Calculated values of mean nearest-neighbour distance, density and transverse speed of sound for crystals that contain scandium

I ran r2SCAN+D3(BJ) calculations in the unnamed plane-wave code for 11 crystals that contain scandium, and the table gives the mean nearest-neighbour distance, density and transverse speed of sound that came out of them. Calculations of this kind do not show whether all of these crystals can be made, and some of them exist only on paper.

```
crystal             mean nearest-neighbour distance (Å)  density (g/cm³)  transverse speed of sound (km/s)
ScGaAu2Se4 (P-3m1)                                 2.45            7.034                             1.467
ScGaAu2O4 (P-3m1)                                  2.05            9.321                             2.317
ScInCu2O4 (P-3m1)                                  1.90            5.583                             2.800
ScGa2N3 (Cm)                                       1.96            5.119                             3.790
ScZnGaO4 (Imma)                                    2.00            5.265                             3.859
Sc3Zn2GaO8 (R-3m)                                  2.01            4.831                             4.021
YSc2GaN4 (I4/mmm)                                  2.17            5.386                             4.918
Sc4C3N (Pm-3m)                                     2.31            3.884                             4.929
Sc2GaN3 (Immm)                                     2.16            5.237                             5.142
Sc2CN (P4/mmm)                                     2.28            4.037                             5.447
YSc2AlN4 (I4/mmm)                                  2.14            4.734                             5.595
```

I find the highest transverse speed of sound for YSc2AlN4, 5.595 km/s, and the lowest for ScGaAu2Se4, 1.467 km/s. A higher transverse speed of sound usually goes with a lower density here. Compare YSc2GaN4 with ScGa2N3. Although YSc2GaN4 has the higher transverse speed of sound, 4.918 km/s against 3.790 km/s, its density of 5.386 g/cm³ is higher than that of ScGa2N3, 5.119 g/cm³. The tendency is likewise broken by Sc2GaN3 and Sc3Zn2GaO8: the transverse speed of sound is higher for Sc2GaN3 (5.142 km/s) than for Sc3Zn2GaO8 (4.021 km/s), but the density is higher for Sc2GaN3 (5.237 g/cm³) than for Sc3Zn2GaO8 (4.831 g/cm³). The 6 crystals that contain nitrogen have a mean transverse speed of sound of 4.970 km/s, the others one of 2.893 km/s.